# Calculated formation energy and lattice parameter a for crystals of space group P3m1 that contain nitrogen

Below are formation energy and lattice parameter a of 12 crystals of space group P3m1 that contain nitrogen. We calculated them with VASP 6.6.1 at the rev-vdW-DF2 level. The mean atomic mass is not a calculated result. It follows from the formula.

```
crystal     mean atomic mass (u)  formation energy (eV/atom)  a (Å)
Sb4NCl                     89.42                        0.15   3.79
In3B3PN5                   39.82                        0.03   2.92
Ta4MoN4Cl4                 78.28                       -0.59   3.14
GaB5PN5                    18.73                       -0.39   2.61
Ga3B3As2N4                 37.29                        0.20   2.77
AlGa2B3N6                  23.57                       -0.35   2.64
GaB5SbN5                   26.30                       -0.15   2.67
Al4In2SbN5                 44.11                       -0.88   3.20
MgSnN2                     42.76                       -0.38   3.44
GaB5AsN5                   22.39                       -0.32   2.61
AlB2PN2                    17.93                       -0.72   2.60
GaInB2N4                   32.77                        0.02   2.76
```

The mean atomic mass tends to follow the lattice parameter a. Higher values of one mostly come with higher values of the other. The tendency does not hold for MgSnN2 compared with Ta4MoN4Cl4. MgSnN2 has the larger lattice parameter a, 3.44 Å against 3.14 Å. Its mean atomic mass of 42.76 u is still lower than the 78.28 u of Ta4MoN4Cl4. The largest lattice parameter a in the table belongs to Sb4NCl, at 3.79 Å. The smallest belongs to AlB2PN2, at 2.60 Å.